The following table gives heat capacity at 300 K, bulk modulus and Debye temperature for 12 crystals of three elements. Each value is a calculated one. The method is PBEsol, and the program is VASP 6.6.1.

```
crystal,isobaric heat capacity at 300 K (J/(K·mol of atoms)),bulk modulus (GPa),elastic Debye temperature (K)
Li8SeS3 (Pm-3m),21.55,40.5,518
KNaSe (half-Heusler),25.22,20.6,188
BeAl2Rh3 (P-3m1),22.14,216.5,542
Sc3AlIr4 (Im-3m),23.34,198.3,360
AlBSb2 (R3m),21.54,66.9,323
LiCo2Ge (Heusler),21.86,174.0,555
Be2CdS3 (I-4m2),20.25,82.7,424
RuAsS (P2_1/c),21.80,173.4,516
Zr2AlB6 (R-3m),16.30,229.5,934
CaRu2As2 (I4/mmm),23.79,115.0,370
K4CdP2 (R-3m),24.68,17.7,201
Ca3PbTe4 (Pm-3m),24.93,41.1,219
```

The bulk modulus ranges from 17.7 GPa for K4CdP2 to 229.5 GPa for Zr2AlB6. Crystals with a higher bulk modulus mostly have a higher Debye temperature as well. An exception is Sc3AlIr4. Its bulk modulus of 198.3 GPa is higher than the 40.5 GPa of Li8SeS3. Its Debye temperature of 360 K is lower than the 518 K of Li8SeS3.